**A comparison of density of states near the Fermi level and maximum atomic spin moment across films with (100) faces**

The table below lists the density of states near the Fermi level and maximum atomic spin moment of 9 films with (100) faces, all calculated with RPBE in SIESTA. Before these calculations, the structures were relaxed using a different method, PBE.

```
crystal,crystal structure,film,DOS within 0.2 eV of the Fermi level (states/eV per atom),max. spin moment of an atom (μB)
VWO4(100),Cmmm,13.3 Å,0.353,1.788
NbVO4(100),P-42_1m,4.7 Å,0.404,1.769
CaMnSi(100),P4/nmm,5.9 Å,0.668,2.560
FeCoNi(100),Imm2,6.2 Å,1.147,3.032
Fe2Co5(100),–,"8 Å, Fe at the surface",1.186,2.998
Co2NiIr(100),–,"10 Å, Co at the surface",1.246,1.990
FeCo5Ru(100),–,"8 Å, Ru at the surface",1.261,2.659
AlCo3Ni2Ir2(100),–,"10 Å, Al at the surface",1.273,1.776
Co3Ni2PtIr2(100),–,"10 Å, Pt at the surface",1.316,1.857
```

Of the crystals in the table, FeCoNi(100) has the largest maximum atomic spin moment (3.032 μB) and NbVO4(100) has the smallest maximum atomic spin moment (1.769 μB). I could not find a clear connection between the maximum atomic spin moment and the density of states near the Fermi level in these results.

With nearly equal maximum atomic spin moment, 1.788 μB for VWO4(100) and 1.776 μB for AlCo3Ni2Ir2(100), the two crystals still have a clearly different density of states near the Fermi level, 0.353 states/eV per atom and 1.273 states/eV per atom. For the 3 crystals that contain iron, the average maximum atomic spin moment comes to 2.896 μB, against 1.957 μB for the remaining crystals.